# Results for crystals of space group R3: band gap, effective hole mass and effective electron mass

The table below lists the band gap, effective hole mass and effective electron mass of 15 crystals of space group R3, as calculated with PBEsol in VASP 6.6.1.

```
crystal      band gap (eV)  hole mass (mₑ)  electron mass (mₑ)
GeSb2O6              1.302            2.70               1.272
LaLuYAlO6            3.966            2.68               0.538
Lu3Al4InO12          3.229            1.95               0.439
LiTi2BiO6            2.645            1.95               1.576
MgCdGePbO6           0.574            1.84               0.192
YGaIn2O6             2.138            1.82               0.252
Ga2InBiO6            1.558            1.80               0.429
Mg2TaMoO6            0.587            1.53               1.415
LaLuYScO6            3.903            1.29               0.575
K6TaNbSe8            1.824            1.09               1.089
TiWH2O6              1.863            0.97               0.731
KLiTa2S6             0.608            0.97               0.464
TiZnSb2S6            0.702            0.57               0.650
Ga5BN6               2.363            0.56               0.228
Li2WSnS6             0.544            0.42               0.287
```

Looking at the effective electron mass column, LiTi2BiO6 stands at the top with 1.576 mₑ, whereas MgCdGePbO6, at 0.192 mₑ, has the smallest effective electron mass of the table. In this table, effective hole mass and effective electron mass show no clear relation to each other. The 3 crystals that contain gallium have a mean effective electron mass of 0.303 mₑ, while the remaining crystals average 0.769 mₑ.